# Crystals of space group P6_3/mmc: elastic constant C13, elastic constant C33 and elastic constant C11

The following table contains calculated values of the elastic constant C13, elastic constant C33 and elastic constant C11 for 16 crystals of space group P6_3/mmc. The calculations were carried out in MACE 0.3.16 with MACE-MPA-0.

<table>
<tr><th>crystal</th><th>C13 (GPa)</th><th>C33 (GPa)</th><th>C11 (GPa)</th></tr>
<tr><td>Sr4Au3PtAs4</td><td>28.6</td><td>77.34</td><td>132.65</td></tr>
<tr><td>TiMo3N4</td><td>247.1</td><td>752.56</td><td>606.58</td></tr>
<tr><td>GaCuO2</td><td>82.6</td><td>394.67</td><td>190.61</td></tr>
<tr><td>Cs3CuO</td><td>5.5</td><td>27.12</td><td>20.43</td></tr>
<tr><td>GaAu2</td><td>94.0</td><td>121.64</td><td>105.12</td></tr>
<tr><td>Zr2CrN</td><td>20.0</td><td>105.36</td><td>187.88</td></tr>
<tr><td>Sr3BAsO3</td><td>24.6</td><td>96.21</td><td>131.09</td></tr>
<tr><td>BaAgBi</td><td>15.4</td><td>34.65</td><td>68.80</td></tr>
<tr><td>GdTlHg</td><td>25.9</td><td>69.25</td><td>82.75</td></tr>
<tr><td>YAlOs3Si</td><td>154.8</td><td>301.11</td><td>270.83</td></tr>
<tr><td>CoCuPt</td><td>76.0</td><td>375.38</td><td>248.03</td></tr>
<tr><td>AlCuO2</td><td>85.5</td><td>484.61</td><td>277.88</td></tr>
<tr><td>AlInCu2O5</td><td>131.1</td><td>176.81</td><td>189.96</td></tr>
<tr><td>InCuO2</td><td>83.6</td><td>278.14</td><td>146.44</td></tr>
<tr><td>LiYO2</td><td>44.8</td><td>218.18</td><td>167.97</td></tr>
<tr><td>ScAuSn</td><td>58.7</td><td>130.92</td><td>167.86</td></tr>
</table>

Crystals with a higher elastic constant C33 mostly have a higher elastic constant C11 as well. An exception is found in InCuO2 and Zr2CrN: InCuO2 has the higher elastic constant C33 of the two (278.14 GPa against 105.36 GPa), yet its elastic constant C11 is lower than that of Zr2CrN (146.44 GPa against 187.88 GPa).

Similarly, the tendency is not reproduced in the comparison of GaCuO2 with YAlOs3Si. Of the two, GaCuO2 has the higher elastic constant C33 (394.67 GPa, compared with 301.11 GPa for YAlOs3Si), while its elastic constant C11 (190.61 GPa) is lower than that of YAlOs3Si (270.83 GPa). In this set, the elastic constant C11 is highest for TiMo3N4 and lowest for Cs3CuO, with values of 606.58 GPa and 20.43 GPa.